Computed band gaps across crystals of space group C2

For 6 crystals of space group C2, band gaps were calculated with the unnamed code at the r2SCAN+rVV10 level, and the results are collected below. These results rest on structures relaxed earlier with rVV10. As for the mean atomic mass, it is given by the formula rather than computed.

```
crystal   mean atomic mass (u)  band gap (eV)
VFeP2S6                   36.1            1.0
TiVP2Te6                  92.6            0.0
VCoP2S6                   36.4            0.0
CoPS3                     37.2            0.3
VMnP2S6                   36.0            1.4
VNiP2S6                   36.4            0.5
```

For VFeP2S6 and VCoP2S6, the mean atomic mass is about the same (36.1 u, 36.4 u), while the band gap differs clearly (1.0 eV, 0.0 eV). As a rule, a higher mean atomic mass goes along with a smaller band gap in this table. For CoPS3 and VCoP2S6, things go the other way: CoPS3 leads in mean atomic mass with 37.2 u against 36.4 u, but its band gap is larger, at 0.3 eV compared with 0.0 eV.